**Crystals that contain sulfur: band gap and effective hole mass**

Values for band gap and effective hole mass of 12 crystals that contain sulfur come from r2SCAN+D4 calculations run in the unnamed code.

| crystal | structure | band gap (eV) | hole mass (mₑ) |
|---|---|---|---|
| Cs6TeSF2 | Fm-3m | 2.6 | 1.099 |
| In6TeSe2S3 | Cm | 1.0 | 0.299 |
| Al2GaInS6 | R3 | 2.3 | 0.660 |
| Be2InCuS4 | I-42m | 2.1 | 0.596 |
| Bi4SeS5 | Pm | 1.0 | 0.671 |
| Mg2GaAgS4 | I-42m | 2.7 | 1.960 |
| InS | C2/m | 1.6 | 0.416 |
| Al2Se2S | Imm2 | 2.7 | 1.227 |
| In4Se3S | P3m1 | 0.9 | 0.268 |
| Mg5SeS4 | R3m | 3.5 | 0.751 |
| In4TeSe2S | Pm | 0.9 | 0.278 |
| Bi4Se3S3 | P2/m | 0.8 | 0.476 |

The largest band gap belongs to Mg5SeS4 (3.5 eV) and the smallest to Bi4Se3S3 (0.8 eV). The band gap and the effective hole mass tend to move together: larger band gap, larger effective hole mass. In6TeSe2S3 breaks the pattern relative to Bi4Se3S3, with a larger band gap (1.0 eV vs 0.8 eV) but a smaller effective hole mass (0.299 mₑ vs 0.476 mₑ). A further case is Be2InCuS4, whose band gap of 2.1 eV is larger than the 1.0 eV of Bi4SeS5, even though its effective hole mass of 0.596 mₑ is smaller than the 0.671 mₑ of Bi4SeS5.